Here I collect 11 point defects in crystals that contain selenium together with their distance to the site's neighbours and change in volume per atom. All values come from my own MACE-MPA-0 calculations in MACE.

\begin{tabular}{lrrrr}
\hline
crystal & crystal structure & defect & mean distance to neighbours (Å) & change in volume (\%) \\
\hline
ZnSe & wurtzite & Mg-doped, cell of 36 atoms & 2.5750 & 0.747 \\
Cd2SeS & P3m1 & 5.56\% Sb & 2.7707 & 1.149 \\
In2Cu2SeS3 & C2 & Ni-doped, cell of 32 atoms & 2.2944 & -0.608 \\
Ge4Te3Se & Pmc2\_1 & 12.5\% Sb & 2.7336 & 1.902 \\
TaPbSe2 & P-6m2 & 11.1\% As & 3.2578 & -1.017 \\
Zn8SeS7 & Pm & 6.25\% Al & 2.3038 & -0.396 \\
AlAgSe2 & I-42d & Hg-doped, cell of 32 atoms & 2.6847 & 2.416 \\
ZnCd3Te3Se & R3m & P-doped, cell of 32 atoms & 2.4494 & -1.737 \\
Cu3PSe4 & Pmn2\_1 & 8.33\% Hg & 2.7206 & 2.636 \\
Mg6Te5Se & P3m1 & 20\% Bi & 2.9329 & 1.645 \\
ZrSeS & Imma & Cl-doped, cell of 24 atoms & 2.7698 & -0.646 \\
\hline
\end{tabular}

If there is a connection between distance to the site's neighbours and change in volume per atom in these crystals, the table does not show it clearly. Of the crystals in the table, TaPbSe2 with 11.1% As has the largest distance to the site's neighbours (3.2578 Å) and Ni-doped In2Cu2SeS3 the smallest (2.2944 Å). With 2.7336 Å and 2.7698 Å, Ge4Te3Se with 12.5% Sb and Cl-doped ZrSeS are almost equal in distance to the site's neighbours. Their change in volume per atom, however, is 1.902 % and -0.646 %.